Here are 13 crystals of space group R3 with their formation energy, density and volume per atom. The values were calculated with SevenNet-l3i5, using SevenNet. The mean atomic mass is not a result of the calculations. It follows directly from the formula.

| crystal | formation energy (eV/atom) | density (g/cm³) | mean atomic mass (u) | volume per atom (Å³) |
|---|---|---|---|---|
| Ta2AgHO6 | −1.878 | 7.269 | 56.7 | 12.95 |
| Ru8Si7Ge | −0.597 | 8.265 | 67.4 | 13.53 |
| HfTiAlCuO6 | −2.639 | 6.535 | 41.3 | 10.49 |
| Sc3GaO6 | −3.071 | 4.352 | 30.1 | 11.47 |
| Y2AlN3 | −1.370 | 4.427 | 41.1 | 15.43 |
| AlIn5N6 | −0.174 | 6.295 | 57.1 | 15.06 |
| KNaNb2O6 | −2.423 | 4.274 | 34.4 | 13.36 |
| Na2Nb2Se3O3 | −1.439 | 4.626 | 51.7 | 18.55 |
| AlIn6Sb7 | −0.125 | 5.227 | 112.0 | 35.59 |
| CaSc2SnO6 | −2.866 | 4.471 | 34.5 | 12.80 |
| Al5InN6 | −1.163 | 4.058 | 27.8 | 11.38 |
| Al3GaO6 | −2.713 | 4.519 | 24.7 | 9.06 |
| Mn3FeSi4 | −0.503 | 6.052 | 41.6 | 11.42 |

The volume per atom ranges from 9.06 Å³ for Al3GaO6 up to 35.59 Å³ for AlIn6Sb7. As a rough guide, the crystals whose volume per atom is larger are mostly also the ones whose mean atomic mass is higher.

An example that does not fit is Y2AlN3, whose volume per atom of 15.43 Å³ is larger than the 12.95 Å³ of Ta2AgHO6, while its mean atomic mass, at 41.1 u, is lower than the 56.7 u of Ta2AgHO6. If you separate out the 3 crystals that contain indium, their mean volume per atom is 20.68 Å³, compared with 12.91 Å³ for the rest. Whether all of these crystals can be made is not something these calculations show. Some of them exist only on paper.